Values of volume per atom, elastic constant C12 and maximum zone-centre phonon frequency without LO shift for 6 crystals that contain zinc are given below. They were computed with MACE 0.3.16 using MACE-MPA-0.

```
crystal,structure,volume per atom (Å³),C12 (GPa),"max. phonon at Γ, no LO shift (cm⁻¹)"
MnZnO2,I4_1/amd,10.95,139,406.06
Ca3Zn2O5,R-3m,12.42,108,528.41
Zn2FeRu3Si2,I4mm,12.98,112,319.01
ScZnAlC2,P-4m2,13.55,170,576.10
SrHfZn2,P4/mmm,22.84,33,140.80
Zn3TeSeS,P3m1,24.48,35,281.58
```

Crystals with a higher elastic constant C12 tend to have a higher maximum zone-centre phonon frequency without LO shift. The tendency does not hold for MnZnO2 compared with Ca3Zn2O5. Although MnZnO2 has the higher elastic constant C12 (139 GPa, against 108 GPa for Ca3Zn2O5), its maximum zone-centre phonon frequency without LO shift of 406.06 cm⁻¹ is lower than the 528.41 cm⁻¹ of Ca3Zn2O5.